## Calculated band gaps for crystals that contain selenium

This table holds the band gaps of 13 crystals that contain selenium. The numbers come from PBE calculations run in Quantum ESPRESSO 7.5. The structures used here come from an earlier relaxation with PBEsol, which is another method. No calculation is needed for the mean atomic mass. The formula gives it.

<table>
<tr><th>crystal</th><th>band gap (eV)</th><th>mean atomic mass (u)</th></tr>
<tr><td>Mg4Se3S (Pm)</td><td>2.811</td><td>45.8</td></tr>
<tr><td>CdSeO3 (Pnma)</td><td>3.334</td><td>47.9</td></tr>
<tr><td>GaAsP2Se6 (P2_1)</td><td>0.459</td><td>68.0</td></tr>
<tr><td>In4SeS3 (Pm)</td><td>0.735</td><td>79.3</td></tr>
<tr><td>Cd5Se2S3 (R3m)</td><td>0.647</td><td>81.6</td></tr>
<tr><td>InCuSe2 (P-4m2)</td><td>0.000</td><td>84.1</td></tr>
<tr><td>Cd5Se4S (R3m)</td><td>0.624</td><td>91.0</td></tr>
<tr><td>LaNbSe4 (P-4m2)</td><td>0.000</td><td>91.3</td></tr>
<tr><td>Cd4TeSe3 (P3m1)</td><td>0.167</td><td>101.8</td></tr>
<tr><td>CdHgSeS (Pmm2)</td><td>0.000</td><td>106.0</td></tr>
<tr><td>CdSnTeSe (P3m1)</td><td>0.000</td><td>109.4</td></tr>
<tr><td>Pb3SeS2 (P-3m1)</td><td>0.274</td><td>127.4</td></tr>
<tr><td>Pb5Te2Se3 (C2/m)</td><td>0.415</td><td>152.8</td></tr>
</table>

Crystals with a larger band gap tend to have a lower mean atomic mass. Compare Pb5Te2Se3 (band gap 0.415 eV, mean atomic mass 152.8 u) with InCuSe2 (band gap 0.000 eV, mean atomic mass 84.1 u). Pb5Te2Se3 has the larger band gap, yet the higher mean atomic mass. Measured band gaps are usually larger than those from PBE. Some of these crystals are known only on paper. These calculations do not tell us which ones can be made.